# Computed mean nearest-neighbour distance and surface energy in a set of films with (101) faces

The table below lists mean nearest-neighbour distance and surface energy for 9 films with (101) faces, calculated with PET-MAD-S 1.6 in UPET 0.3.1.

| crystal | crystal structure | film | mean nearest-neighbour distance (Å) | surface energy (J/m²) |
|---|---|---|---|---|
| TlNi2S2(101) | I4/mmm | 7.1 Å | 2.36 | 0.435 |
| Al2Cu(101) | I4/mcm | 9.4 Å | 2.48 | 1.259 |
| NaGaSe2(101) | I4/mcm | 7.4 Å | 2.50 | 0.506 |
| BaCu2As2(101) | I4/mmm | 3.9 Å | 2.52 | 0.737 |
| ZnPd(101) | P4/mmm | 4.4 Å | 2.61 | 1.274 |
| Ta2Mo5(101) | I4/mmm | 9.4 Å | 2.63 | 3.354 |
| Zr2Rh(101) | I4/mcm | 6.3 Å | 2.68 | 1.880 |
| Th2Cu(101) | I4/mcm | 6.7 Å | 2.83 | 1.307 |
| Th2Ga(101) | I4/mcm | 9.1 Å | 3.03 | 1.270 |

Of all entries, Th2Ga(101) has the largest mean nearest-neighbour distance (3.03 Å) and TlNi2S2(101) the smallest (2.36 Å). As a tendency, the crystals whose surface energy is higher also show a larger mean nearest-neighbour distance.

Compared with Th2Ga(101), Ta2Mo5(101) has a higher surface energy, 3.354 J/m² against 1.270 J/m². Its mean nearest-neighbour distance, however, is smaller: 2.63 Å against 3.03 Å. The surface energy of Al2Cu(101) is 1.259 J/m² and that of Th2Ga(101) is 1.270 J/m², almost equal. Their mean nearest-neighbour distance, however, differs clearly: 2.48 Å against 3.03 Å.